# Crystals of space group P-4m2: density and band gap

The following table contains calculated values: the density and band gap of 15 crystals of space group P-4m2, obtained with r2SCAN in GPAW 26.7.0. The mean atomic mass is not a result of the calculations. It follows directly from the chemical formula.

| crystal | density (g/cm³) | band gap (eV) | mean atomic mass (u) |
|---|---|---|---|
| Li2Zn2AsP | 4.25 | 1.3 | 42 |
| CsRbMgSe2 | 3.75 | 1.8 | 80 |
| ZrTi3Se8 | 4.97 | 0.0 | 72 |
| ZnPbSe2 | 5.95 | 0.7 | 108 |
| NaTiCuN2 | 3.88 | 1.3 | 32 |
| CsKNa2Se2 | 2.87 | 2.0 | 63 |
| Si3Sn | 3.60 | 0.4 | 51 |
| In2SbAs | 5.60 | 0.0 | 107 |
| Ga2AsN | 5.70 | 0.0 | 57 |
| SiPb2C | 7.84 | 0.0 | 114 |
| In2BiAs | 6.45 | 0.0 | 128 |
| AlInSbAs | 4.90 | 0.5 | 85 |
| Mg2Cu2SnSb | 5.87 | 0.0 | 69 |
| BSbP2 | 4.46 | 0.0 | 49 |
| HgPbSe2 | 6.78 | 0.4 | 141 |

The density ranges from 2.87 g/cm³ for CsKNa2Se2 to 7.84 g/cm³ for SiPb2C. In general, a higher density goes together with a higher mean atomic mass. An exception is Li2Zn2AsP. Its density of 4.25 g/cm³ exceeds the 2.87 g/cm³ of CsKNa2Se2, but its mean atomic mass, 42 u, is lower than that of CsKNa2Se2, 63 u. Its atoms taking up more room (36.21 Å³ against 16.31 Å³), CsKNa2Se2 is the less dense of the two, even though its atoms are heavier than those of Li2Zn2AsP. Although the density is almost equal for In2SbAs (5.60 g/cm³) and Ga2AsN (5.70 g/cm³), the mean atomic mass differs markedly, at 107 u against 57 u. Some of these crystals exist only on paper, and calculations of this kind do not show whether all of them can be made.